We calculated the mean nearest-neighbour distance and density of 9 crystals of three elements with PET-OMat-S. The calculations used UPET. The table gives the results. Unlike the other columns, the mean atomic mass needs no calculation. The formula gives it.

```
crystal	structure	mean nearest-neighbour distance (Å)	density (g/cm³)	mean atomic mass (u)
ScAlO3	R-3c	1.93	4.11	23.99
SrAl3Ga	F222	2.81	3.54	47.66
Zr2CN	C2/m	2.31	6.87	52.12
TlBiS2	R-3m	2.95	7.15	119.37
Si10GeC	Cm	2.22	2.70	30.46
Sc2Ge2Te5	Cm	2.84	5.46	97.02
SiGe2C	Pmm2	2.18	4.51	46.34
HfMn6Sn6	P6/mmm	2.75	8.90	93.88
Li2AlAg	F-43m	2.73	3.94	37.18
```

Crystals with a higher mean atomic mass tend to have a higher density. SrAl3Ga and ScAlO3 go against this trend. The mean atomic mass of SrAl3Ga is higher (47.66 u against 23.99 u). Yet its density is lower: 3.54 g/cm³ against 4.11 g/cm³. Although the atoms of SrAl3Ga are heavier on average, SrAl3Ga has the lower density. Its atoms occupy more space, 22.35 Å³ against 9.70 Å³ for ScAlO3. This fully explains the difference.